VASP calculations with mBJ give the band gap, effective electron mass and effective hole mass listed here for 8 crystals that contain chlorine. Before these calculations, each structure was relaxed with r2SCAN.

<table>
<tr><th>crystal</th><th>structure</th><th>band gap (eV)</th><th>electron mass (mₑ)</th><th>hole mass (mₑ)</th></tr>
<tr><td>Tl2AgBiCl6</td><td>Fm-3m</td><td>2.54</td><td>0.479</td><td>0.465</td></tr>
<tr><td>Rb2AgBiCl6</td><td>Fm-3m</td><td>2.67</td><td>0.498</td><td>0.485</td></tr>
<tr><td>Cs2AgBiCl6</td><td>Fm-3m</td><td>2.68</td><td>0.492</td><td>0.503</td></tr>
<tr><td>Tl2SnCl6</td><td>Fm-3m</td><td>3.19</td><td>0.654</td><td>1.293</td></tr>
<tr><td>CaMgNCl</td><td>I-4m2</td><td>2.60</td><td>0.332</td><td>1.422</td></tr>
<tr><td>CsZnCl3</td><td>cubic perovskite</td><td>3.62</td><td>0.344</td><td>1.562</td></tr>
<tr><td>Cs2LiInCl6</td><td>R-3m</td><td>4.78</td><td>1.171</td><td>2.215</td></tr>
<tr><td>Cs2TeCl6</td><td>Fm-3m</td><td>3.23</td><td>0.997</td><td>3.175</td></tr>
</table>

Band gap ranges from 2.54 eV for Tl2AgBiCl6 to 4.78 eV for Cs2LiInCl6. A larger band gap is mostly found in crystals whose effective hole mass is larger. An exception: CaMgNCl has a larger effective hole mass than Cs2AgBiCl6 (1.422 mₑ against 0.503 mₑ), while its band gap is smaller (2.60 eV against 2.68 eV). The 3 crystals that contain bismuth have a mean band gap of 2.63 eV, the others one of 3.48 eV.